**Computed ionisation energy, electron affinity and minimum direct gap for a set of films with (110) faces**

The following table reports calculated ionisation energy, electron affinity and minimum direct gap for 10 films with (110) faces, obtained with WC in GPAW. Prior to these calculations, the crystal structures were relaxed with r2SCAN.

```
crystal,crystal structure,film,ionisation energy (eV),electron affinity (eV),minimum direct gap (eV)
GaAs(110),zinc blende,8.0 Å,4.98,4.0,1.3
Ga2InP3(110),Cmc2_1,3.9 Å,5.73,3.5,2.2
BeSiAs2(110),I-42d,3.8 Å,5.64,4.4,1.4
CsTlICl(110),P4mm,3.4 Å,4.88,1.9,3.0
ScAsO4(110),I4_1/amd,9.5 Å,7.85,4.4,3.5
TiO2(110),I4_1/amd,4.0 Å,6.01,4.2,1.9
ZnSnAs2(110),I-42d,4.1 Å,5.15,4.2,1.2
TiSnS4(110),Imma,5.0 Å,6.05,5.2,0.9
Al4CO4(110),Cmc2_1,9.6 Å,4.16,4.0,0.2
Si(110),Ia-3,"9.3 Å, H-capped",4.51,3.9,0.6
```

With an ionisation energy of 7.85 eV, ScAsO4(110) stands at the upper end of the range, while Al4CO4(110), at 4.16 eV, marks the lower end. A larger electron affinity is, for most of the crystals, accompanied by a higher ionisation energy. Comparing GaAs(110) and Ga2InP3(110) shows a deviation from this behaviour, since GaAs(110) combines a larger electron affinity (4.0 eV against 3.5 eV) with an ionisation energy that is lower (4.98 eV against 5.73 eV).